The lattice parameter c, mean nearest-neighbour distance and lattice parameter b of 7 crystals of space group P2/m that contain bromine were calculated with MACE-MPA-0+D3(BJ), using MACE 0.3.16, and are collected in the table.

```
crystal    c (Å)  mean nearest-neighbour distance (Å)  b (Å)
InAgI2Br2  7.068                               2.7829  4.140
CaBrCl     6.631                               2.7769  4.205
LiInI2Br2  6.900                               2.7662  4.061
ScAgBr4    7.071                               2.6842  3.886
MgZnBr4    6.558                               2.6404  3.787
InCuI2Br2  6.732                               2.6210  4.115
GaCuBr4    6.545                               2.5717  3.704
```

Of all the entries, CaBrCl has the largest lattice parameter b, at 4.205 Å. The smallest is that of GaCuBr4, at 3.704 Å. Where the lattice parameter b is larger, the mean nearest-neighbour distance is mostly larger too.

The tendency does not hold for InCuI2Br2 and ScAgBr4. Although InCuI2Br2 has the larger lattice parameter b of the two (4.115 Å, 3.886 Å), its mean nearest-neighbour distance of 2.6210 Å is smaller than the 2.6842 Å of ScAgBr4. For the 3 crystals that contain indium, the mean lattice parameter b is 4.105 Å. The remaining crystals give 3.896 Å.